## Crystals with the wurtzite structure: elastic constant C13 and mean nearest-neighbour distance

The elastic constant C13 and mean nearest-neighbour distance of 10 crystals with the wurtzite structure were calculated with PBE+D3(BJ), using GPAW 26.7.0, and are given in the table.

<table>
<tr><th>crystal</th><th>C13 (GPa)</th><th>mean nearest-neighbour distance (Å)</th></tr>
<tr><td>CuCl</td><td>51.44</td><td>2.30</td></tr>
<tr><td>CdSe</td><td>37.18</td><td>2.64</td></tr>
<tr><td>CdTe</td><td>27.58</td><td>2.81</td></tr>
<tr><td>CuH</td><td>102.79</td><td>1.71</td></tr>
<tr><td>CuBr</td><td>41.15</td><td>2.43</td></tr>
<tr><td>CuI</td><td>32.36</td><td>2.59</td></tr>
<tr><td>ZnSe</td><td>37.43</td><td>2.45</td></tr>
<tr><td>CdS</td><td>44.46</td><td>2.53</td></tr>
<tr><td>ZnO</td><td>102.30</td><td>1.98</td></tr>
<tr><td>BN</td><td>56.51</td><td>1.56</td></tr>
</table>

A higher elastic constant C13 generally goes with a smaller mean nearest-neighbour distance here, though not in every case. CdSe and CuI go against this: CdSe has the higher elastic constant C13 (37.18 GPa against 32.36 GPa) but the larger mean nearest-neighbour distance (2.64 Å against 2.59 Å). The mean nearest-neighbour distance of CdTe, 2.81 Å, is the largest in the table. That of BN, 1.56 Å, is the smallest. Down the group, mean nearest-neighbour distance rises at each step: CdS 2.53 Å, CdSe 2.64 Å, CdTe 2.81 Å.